## Density of states near the Fermi level and mean nearest-neighbour distance for crystals of three elements

The unnamed code was used with HSE12s to calculate the density of states near the Fermi level and mean nearest-neighbour distance of the 9 crystals of three elements tabulated below. Please note that the mean atomic mass is fixed by the formula alone and is not one of the calculated quantities.

```
crystal	structure	DOS within 0.2 eV of the Fermi level (states/eV per atom)	mean nearest-neighbour distance (Å)	mean atomic mass (u)
Sr2Ti2O5	P4/mmm	0.144	2.11	39
WMo3N4	P-3m1	0.266	2.13	66
Al3NiRu2	P4/mmm	0.271	2.52	57
Al3NiCu2	P4/mmm	0.151	2.52	44
Al2NiPt	Heusler	0.281	2.57	77
Cu4PdSn	C2	0.190	2.67	80
NiAuSn	I4/mmm	0.415	2.68	125
TiTaMo4	Cmmm	0.466	2.69	102
BaGa3Pt	I4mm	0.415	2.73	108
```

The highest density of states near the Fermi level in the table belongs to TiTaMo4 (0.466 states/eV per atom), and the lowest to Sr2Ti2O5 (0.144 states/eV per atom). Sorting the table by mean atomic mass shows that the density of states near the Fermi level is mostly higher where the mean atomic mass is higher, though not in every case. The trend does not hold for Cu4PdSn and Al3NiRu2. Although Cu4PdSn has the higher mean atomic mass of the two (80 u versus 57 u), its density of states near the Fermi level of 0.190 states/eV per atom is lower than that of Al3NiRu2 (0.271 states/eV per atom).